Minimum direct gap and density of crystals that contain arsenic

What follows are the calculated minimum direct gap and density of 6 crystals that contain arsenic. The method was mBEEF, and the program was VASP 6.6.1.

```json
[
  {"crystal": "HfRhAs (half-Heusler)", "minimum direct gap (eV)": 0.53, "density (g/cm³)": 11.0},
  {"crystal": "GaAlAs2 (P-4m2)", "minimum direct gap (eV)": 1.59, "density (g/cm³)": 4.5},
  {"crystal": "ZrRhAs (half-Heusler)", "minimum direct gap (eV)": 1.50, "density (g/cm³)": 8.1},
  {"crystal": "CdSiAsP (I2_12_12_1)", "minimum direct gap (eV)": 1.75, "density (g/cm³)": 4.5},
  {"crystal": "MgSiAs2 (I-42d)", "minimum direct gap (eV)": 1.82, "density (g/cm³)": 3.6},
  {"crystal": "MgSiAsP (I2_12_12_1)", "minimum direct gap (eV)": 1.86, "density (g/cm³)": 3.0}
]
```

The minimum direct gap and the density mostly pull in opposite directions. A larger minimum direct gap usually comes with a lower density. At the top of the minimum direct gap scale sits MgSiAsP, with 1.86 eV. At the bottom sits HfRhAs, with 0.53 eV. The mean minimum direct gap comes to 1.81 eV for the 3 crystals that contain silicon. It comes to 1.21 eV for all the others.